### Calculated mean nearest-neighbour distance and density of crystals that contain tantalum

We calculated the mean nearest-neighbour distance and density for 10 crystals that contain tantalum and collected the results in the table below. The method was CHGNet 0.3.0, and the program was the chgnet package.

```
crystal      structure  mean nearest-neighbour distance (Å)  density (g/cm³)
TaSbO5            I4mm                                1.917             4.79
ZrTaC2            R-3m                                2.276            10.16
TaGe       zinc blende                                2.563             8.12
TaVO5           P4/nmm                                1.768             5.37
ZrTaSiN            R3m                                2.342             8.94
TaVCo4           F-43m                                2.467            10.73
Ba2ZrTaO6       P4/mmm                                2.253             7.21
Ti2TaWN4          P3m1                                2.173            10.48
Ta2CoO6           C2/m                                1.897             7.54
TaAlO4            C2/m                                1.882             6.21
```

Looking down the density column, we found the largest value for TaVCo4 (10.73 g/cm³) and the smallest for TaSbO5 (4.79 g/cm³). As a rule, a higher density went along with a larger mean nearest-neighbour distance in this table. The rule was a tendency, and it had exceptions. Not all crystals followed this. Compared with TaGe, Ti2TaWN4 had a higher density, 10.48 g/cm³ against 8.12 g/cm³, and still a smaller mean nearest-neighbour distance, 2.173 Å against 2.563 Å. Averaged over the 5 crystals that contain oxygen, the density was 6.22 g/cm³. Averaged over the others, it was 9.69 g/cm³.